This table gives calculated net spin moment per atom, volume per atom and formation energy for 6 crystals of space group P-6. The method is PBE, and the calculations were done in VASP 6.6.1. The mean atomic mass is not a calculated result. It follows from the chemical formula. PBE typically overestimates volumes slightly. As a result, the densities are slightly lower than measured.

| crystal | net moment per atom (μB) | volume per atom (Å³) | mean atomic mass (u) | formation energy (eV/atom) |
|---|---|---|---|---|
| Sc2Co12P7 | 0.232 | 11.5 | 48 | -0.821 |
| La2Co12As7 | 0.318 | 14.0 | 72 | -0.431 |
| La2Ni3Cu9As7 | 0.000 | 15.9 | 74 | -0.300 |
| Lu2Ni12P7 | 0.000 | 12.2 | 61 | -0.774 |
| Mn8Ni6P7 | 0.866 | 11.9 | 48 | -0.500 |
| Sc2Mn12P7 | 0.904 | 12.3 | 46 | -0.720 |

Crystals with a larger volume per atom tend to have a higher formation energy as well. Not every crystal fits. Lu2Ni12P7 has the larger volume per atom (12.2 Å³, against 11.9 Å³ for Mn8Ni6P7) but the lower formation energy (-0.774 eV/atom, against -0.500 eV/atom). La2Ni3Cu9As7 has the highest formation energy in the table, -0.300 eV/atom. The lowest formation energy belongs to Sc2Co12P7, at -0.821 eV/atom.